Defect formation energy and maximum atomic spin moment: calculated values for point defects in crystals that contain aluminium

This table gives calculated values of the defect formation energy and maximum atomic spin moment for 15 point defects in crystals that contain aluminium, obtained with PBEsol in GPAW.

```
crystal,crystal structure,defect,defect formation energy (eV),max. spin moment of an atom (μB)
AlInO3,R32,"In vacancy, cell of 39 atoms",7.5,0.268
AlBN2,P-4m2,"Al vacancy, cell of 63 atoms",6.9,0.088
Al6InP7,R3m,"Al vacancy (site 3 of 6), cell of 41 atoms",5.1,0.192
Al2Ga5As7,R3m,"Ga vacancy (site 4 of 5), cell of 41 atoms",3.2,0.099
MgAlInO4,R3m,"Mg-on-Al antisite, cell of 28 atoms",3.1,0.085
AlN,P6_3/mmc,"H interstitial, cell of 49 atoms",2.9,0.153
AlIn3P4,P-43m,"P interstitial, cell of 33 atoms",2.8,0.177
Al2CoIr,P4/mmm,"Ir-on-Al antisite, cell of 32 atoms",2.8,0.524
BaAl9Fe2,P6/mmm,"Al vacancy (2-fold site), cell of 23 atoms",2.8,1.127
AlAs,Pa-3,"As vacancy, cell of 31 atoms",2.2,0.049
Al4Co3Ir,P4/mmm,"Ir vacancy, cell of 31 atoms",1.9,0.058
AlF3,ReO3 type,"F interstitial, cell of 33 atoms",1.7,0.582
Al3FeCo2Ni2,I4mm,"Co-on-Al antisite (site 1 of 3), cell of 32 atoms",1.5,2.706
Al3CoNiIr,P4mm,"Ni vacancy, cell of 23 atoms",1.2,0.413
Al2PN,P3m1,"P vacancy, −2% biaxial strain in the (0001) plane, cell of 35 atoms",0.6,0.129
```

The maximum atomic spin moment is largest for the Co-on-Al antisite in Al3FeCo2Ni2 (2.706 μB) and smallest for the As vacancy in AlAs (0.049 μB). The table shows no clear relation between maximum atomic spin moment and defect formation energy. Of the crystals in the table, 4 contain cobalt. Their mean maximum atomic spin moment is 0.925 μB, against 0.268 μB for the remaining crystals. All defects considered are neutral. Their energies are given for atoms exchanged with the pure elements.